### Calculated electron affinity, ionisation energy, minimum direct gap and energy above the bulk for sheets that contain phosphorus

The table lists the electron affinity, ionisation energy, minimum direct gap and energy above the bulk of 8 sheets that contain phosphorus. We calculate all values with PBE+D3(BJ) in VASP.

```
crystal            form  electron affinity (eV)  ionisation energy (eV)  minimum direct gap (eV)  energy above the bulk (J/m²)
SnP2S6     single layer                   4.827                     6.2                     1.36                          0.29
SiP        single layer                   3.898                     5.8                     1.87                          0.36
SiGeP2     single layer                   3.962                     5.7                     1.77                          0.42
InCuP2Se6      2 layers                   4.838                     5.6                     0.81                          0.29
SiP2       single layer                   4.097                     5.4                     1.33                          0.43
Bi2PICl2       2 layers                   3.980                     5.1                     1.14                          0.32
SiGe5P6        2 layers                   4.179                     5.0                     0.97                          0.50
AsP            2 layers                   4.110                     4.4                     0.27                          0.66
```

The minimum direct gap and the ionisation energy mostly rise together: a larger minimum direct gap usually comes with a higher ionisation energy. The trend breaks for Bi2PICl2 and InCuP2Se6. Although the minimum direct gap of Bi2PICl2 is larger (1.14 eV, compared with 0.81 eV for InCuP2Se6), the ionisation energy of Bi2PICl2 is lower (5.1 eV, compared with 5.6 eV).